Calculations with PBE+D3 in SIESTA 5.4.2 gave the mean nearest-neighbour distance, band gap and formation energy shown below for 13 crystals that contain sulfur. The mean atomic mass comes straight from the formula. It is not an output of the calculations.

| crystal | mean nearest-neighbour distance (Å) | band gap (eV) | formation energy (eV/atom) | mean atomic mass (u) |
|---|---|---|---|---|
| BiSbTe2S (Cm) | 2.96 | 0.2 | -0.249 | 123.60 |
| Hg7Se2S5 (I-4m2) | 2.59 | 0.0 | -0.308 | 123.03 |
| Sn4Se3S5 (Cm) | 2.66 | 0.8 | -0.470 | 72.67 |
| SbSI (Pnma) | 2.75 | 1.5 | -0.585 | 93.57 |
| Ga4TeSeS2 (P3m1) | 2.47 | 0.4 | -0.587 | 68.70 |
| Cd5HgSe4S2 (P3m1) | 2.59 | 0.4 | -0.597 | 95.22 |
| Ga2SeS (P-6m2) | 2.43 | 0.9 | -0.682 | 62.62 |
| Cd7Se2S5 (I-4m2) | 2.57 | 1.0 | -0.692 | 78.94 |
| GaS (P6_3mc) | 2.37 | 1.6 | -0.755 | 50.89 |
| Bi2SO2 (R-3m) | 2.47 | 1.2 | -0.789 | 96.40 |
| BaAg2S2 (P-3m1) | 2.76 | 1.1 | -1.037 | 83.44 |
| Mg4TeS3 (Pm) | 2.50 | 2.1 | -1.343 | 40.12 |
| Mg5ZnS6 (P4/mmm) | 2.58 | 1.4 | -1.520 | 31.61 |

For Mg4TeS3 the band gap is 2.1 eV. No crystal in the table goes above that. For Hg7Se2S5 it is 0.0 eV, and none goes below. The formation energy and the band gap tend to move in opposite directions in this table. A crystal with a higher formation energy will most often have a smaller band gap. A few may break the pattern. The trend does not hold for every pair. Compare SbSI with Cd7Se2S5. The formation energy of SbSI is -0.585 eV/atom, that of Cd7Se2S5 is -0.692 eV/atom. But the band gap of SbSI is larger, at 1.5 eV against 1.0 eV. Another exception is GaS compared with BaAg2S2. The formation energy of GaS is higher (-0.755 eV/atom vs. -1.037 eV/atom). Its band gap, however, is larger (1.6 eV vs. 1.1 eV). Now group the crystals. Take the 6 that contain selenium. Their band gap averages 0.6 eV. For the rest, the average is 1.3 eV.

Band gaps calculated with PBE+D3 are usually smaller than measured ones.